**Calculated values: density and mean nearest-neighbour distance of crystals that contain selenium**

The table below lists the density and mean nearest-neighbour distance of 9 crystals that contain selenium, calculated with LDA in SIESTA 5.4.2. Unlike the other columns, the mean atomic mass is derived from the formula rather than from the calculations.

| crystal | structure | density (g/cm³) | mean atomic mass (u) | mean nearest-neighbour distance (Å) |
|---|---|---|---|---|
| Ge2Se6C | C222 | 3.929 | 70.1 | 2.191 |
| Cu2SeS | P3m1 | 5.671 | 59.5 | 2.253 |
| FeSe2 | Pnnm | 7.422 | 71.3 | 2.329 |
| WSeS | R3m | 8.913 | 98.3 | 2.443 |
| NbSeS | P3m1 | 5.771 | 68.0 | 2.508 |
| AlInSe3 | R-3c | 5.630 | 75.7 | 2.541 |
| WPbSe4 | P2/m | 8.259 | 117.8 | 2.579 |
| HfNbSn2Se8 | Cm | 6.596 | 95.0 | 2.636 |
| Pb2TeSe | R-3m | 8.448 | 155.2 | 3.094 |

There is a general tendency for the mean nearest-neighbour distance to be larger when the mean atomic mass is higher. The tendency does not hold for FeSe2 and NbSeS: FeSe2 has the higher mean atomic mass of the two, 71.3 u against 68.0 u, but its mean nearest-neighbour distance, 2.329 Å, is smaller than that of NbSeS, 2.508 Å. Values of the mean nearest-neighbour distance extend from 3.094 Å in the case of Pb2TeSe to 2.191 Å in the case of Ge2Se6C.